### Results for films that contain silicon: density of states near the Fermi level and work function

The table below lists the density of states near the Fermi level and work function of 9 films that contain silicon, as calculated with PBEsol in SIESTA 5.4.2. The geometries entering the workflow had already been relaxed using PBE, not the method of the property calculations.

```
crystal,crystal structure,film,DOS within 0.2 eV of the Fermi level (states/eV per atom),work function (eV)
NiPtSi2(100),Pmn2_1,7.0 Å,0.43,4.74
NiPdSi(10-10),P-62m,10.7 Å,0.34,4.67
WMoSi4(100),C2/m,8.1 Å,0.54,4.50
CoNi2Si6(100),I4/mmm,3.8 Å,0.43,4.42
TiVSi4(010),Amm2,5.2 Å,0.75,4.33
HfTiSi4(010),Amm2,5.4 Å,0.79,4.32
LuRu2Si2(100),I4/mmm,4.2 Å,1.02,4.27
Ta2Si(101),I4/mcm,9.8 Å,0.82,3.88
TiSi(010),Cmmm,4.2 Å,0.54,3.44
```

The two properties tend to move in opposite directions: where the density of states near the Fermi level is higher, the work function is usually smaller. The tendency does not hold for HfTiSi4(010) and TiSi(010). Here the crystal with the higher density of states near the Fermi level is HfTiSi4(010) (0.79 states/eV per atom against 0.54 states/eV per atom), but the work function of HfTiSi4(010) (4.32 eV) is larger than that of TiSi(010) (3.44 eV).